## The maximum gap near the Fermi level, defect formation energy and maximum shift of a host atom of hydrogen interstitials

This section treats 11 hydrogen interstitials. The table gives their maximum gap near the Fermi level, defect formation energy and maximum shift of a host atom, each computed with r2SCAN in the unnamed code.

| crystal | crystal structure | defect | max. gap near the Fermi level (eV) | defect formation energy (eV) | max. shift of a host atom (Å) |
|---|---|---|---|---|---|
| ScAl3C3 | P6_3/mmc | H interstitial, cell of 57 atoms | 0.3 | 0.75 | 0.4 |
| Al2O3 | C2/m | H interstitial, cell of 61 atoms | 3.1 | 3.44 | 0.1 |
| Mg2SeS | R3m | H interstitial, cell of 33 atoms | 1.5 | 2.12 | 0.0 |
| GaBO3 | R-3c | H interstitial, cell of 41 atoms | 4.9 | 3.75 | 0.2 |
| Ba3P4 | Fdd2 | H interstitial, cell of 29 atoms | 0.6 | 0.75 | 0.2 |
| Ba2TaGaO6 | P4/mmm | H interstitial, cell of 31 atoms | 2.4 | 1.23 | 0.3 |
| Zn3Al2SnO8 | Cm | H interstitial, cell of 29 atoms | 1.8 | 1.82 | 0.4 |
| Si11Sn | R3 | H interstitial, cell of 25 atoms | 0.3 | 1.66 | 0.4 |
| InAu7O4 | C2/m | H interstitial, cell of 37 atoms | 0.6 | 0.87 | 0.7 |
| WO3 | P4/ncc | H interstitial, cell of 33 atoms | 1.6 | -0.24 | 0.4 |
| AlGaO3 | R32 | H interstitial, cell of 41 atoms | 4.8 | 4.04 | 0.2 |

On the whole, the maximum gap near the Fermi level grows with the defect formation energy, although the trend admits exceptions. Compare the H interstitial in Si11Sn with the H interstitial in WO3. The defect formation energy of the H interstitial in Si11Sn is higher (1.66 eV against -0.24 eV), while its maximum gap near the Fermi level is smaller (0.3 eV against 1.6 eV). The 3 crystals that contain gallium have a mean maximum gap near the Fermi level of 4.0 eV, the others one of 1.2 eV.